# Calculated values of outward shift of the neighbours and defect formation energy for point defects in crystals that contain silicon

Using UPET with PET-OMat-S, I obtained the outward shift of the neighbours and defect formation energy of 17 point defects in crystals that contain silicon, listed in the table below.

| crystal | crystal structure | defect | mean outward shift of neighbours (Å) | defect formation energy (eV) |
|---|---|---|---|---|
| Si7C | Amm2 | Si-on-C antisite, cell of 32 atoms | 0.32 | 0.0 |
| ZrCo2Si2 | I4/mmm | Co vacancy, cell of 24 atoms | -0.26 | 1.3 |
| TaSi2 | P6_222 | Ta vacancy, cell of 26 atoms | -0.06 | 2.3 |
| Si5SnC6 | Cm | Si vacancy (site 3 of 5), cell of 23 atoms | 0.43 | 6.3 |
| SiGe2 | C2/m | Ge-on-Si antisite, +0.5% biaxial strain in the (001) plane, cell of 36 atoms | 0.04 | 0.0 |
| SiC4 | R-3m | C-on-Si antisite, cell of 70 atoms | -0.19 | 1.8 |
| Si4SnC5 | P3m1 | C vacancy (site 4 of 5), cell of 29 atoms | 0.03 | 3.7 |
| Pt8Si3Ge | P2/m | Pt vacancy (next to 1 Ge, 6 Pt and 3 Si), cell of 23 atoms | -0.05 | 1.4 |
| PdPtSi2 | Pmn2_1 | Si vacancy (site 2 of 2), cell of 31 atoms | 0.01 | 1.0 |
| SiGe3 | P3m1 | Si-on-Ge antisite (next to 3 Ge and 1 Si), cell of 36 atoms | -0.04 | -0.1 |
| MoSi2C3 | P3m1 | Si-on-C antisite (next to 3 Mo and 1 Si), cell of 24 atoms | 0.30 | 1.4 |
| Nb2VSi6 | C222 | V-on-Si antisite (next to 2 Nb, 5 Si and 3 V), cell of 36 atoms | -0.01 | 1.2 |
| Si5GeSn2 | Cmm2 | Sn-on-Ge antisite, cell of 32 atoms | 0.13 | 0.4 |
| Si5GeN8 | Pm | N vacancy (site 5 of 8), cell of 27 atoms | -0.01 | 5.0 |
| SiSnC2 | P-4m2 | Sn-on-Si antisite, cell of 32 atoms | 0.23 | 1.9 |
| Si7Ge5 | P3m1 | Ge-on-Si antisite (site 4 of 7), cell of 48 atoms | 0.04 | -0.1 |
| Pd2Pt2SiGe | Pmmm | Pt-on-Si antisite, cell of 24 atoms | 0.14 | 2.9 |

In this set, the outward shift of the neighbours is largest for the Si vacancy in Si5SnC6 and smallest for the Co vacancy in ZrCo2Si2. I could not identify a clear trend linking the outward shifts of the neighbours to the defect formation energies in this set. All defects considered here are neutral. I give their energies for atoms exchanged with the pure elements.